For 9 crystals that contain silicon, the minimum optical phonon frequency, minimum direct gap and maximum zone-centre phonon frequency without LO shift were calculated with PBE, using GPAW 26.7.0, and the results are collected in the following table.

```
crystal   structure  min. optical phonon at Γ (cm⁻¹)  minimum direct gap (eV)  max. phonon at Γ, no LO shift (cm⁻¹)
TiSi2O6        C222                            -53.3                     4.16                                  1128
SnSiO4        F-43m                           -124.1                     2.81                                  1064
SiC            R-3m                            199.9                     1.84                                   879
Si2SnC3        Imm2                            191.9                     1.17                                   817
NiSi3P4       I-42m                            135.1                     0.51                                   488
Si2Ge3Sn       Imm2                             64.4                     0.27                                   388
Si6GeSn         R3m                             86.7                     0.26                                   464
Si3Sn        Pmn2_1                             52.9                     0.23                                   472
Si3Ge2Sn       Imm2                             63.3                     0.20                                   441
```

- The minimum direct gap and the maximum zone-centre phonon frequency without LO shift rise together in most cases, though not in every pair of crystals.
- Si2Ge3Sn departs from this tendency. Its minimum direct gap is larger than that of Si3Sn (0.27 eV against 0.23 eV), yet its maximum zone-centre phonon frequency without LO shift is lower (388 cm⁻¹ against 472 cm⁻¹).
- Of the crystals listed, TiSi2O6 has the largest minimum direct gap, at 4.16 eV, and Si3Ge2Sn the smallest minimum direct gap, at 0.20 eV.
- A mean minimum direct gap of 0.24 eV is found for the 3 crystals that contain germanium, as against 1.79 eV for the rest of the table.

A negative phonon frequency in the table stands for an imaginary one. It follows that the corresponding structure is not stable in this form.